Calculations with VASP 6.6.1 at the PBE+D3(BJ) level have now been completed for 7 sheets that contain zinc, and the table gives their ionisation energy, band gap and mean nearest-neighbour distance.

| crystal | form | ionisation energy (eV) | band gap (eV) | mean nearest-neighbour distance (Å) |
|---|---|---|---|---|
| ZnSn2O3 | single layer | 5.205 | 2.292 | 2.107 |
| ZnPS3 | 2 layers | 5.997 | 2.177 | 2.137 |
| Ta2ZnS4 | single layer | 5.403 | 0.198 | 2.476 |
| ZnSe | 2 layers | 5.754 | 1.978 | 2.519 |
| ZnCd2Cl6 | 2 layers | 7.887 | 3.842 | 2.553 |
| MgZnBr4 | single layer | 7.121 | 3.503 | 2.644 |
| ZnCdBr4 | single layer | 7.066 | 3.348 | 2.672 |

- At 7.887 eV, the ionisation energy of ZnCd2Cl6 is the highest in the set, while ZnSn2O3 comes lowest with 5.205 eV.
- As a rule, a larger band gap goes along with a higher ionisation energy in this table.
- Against this trend, ZnSn2O3 has a larger band gap than ZnSe (2.292 eV and 1.978 eV), but its ionisation energy of 5.205 eV is lower than the 5.754 eV of ZnSe.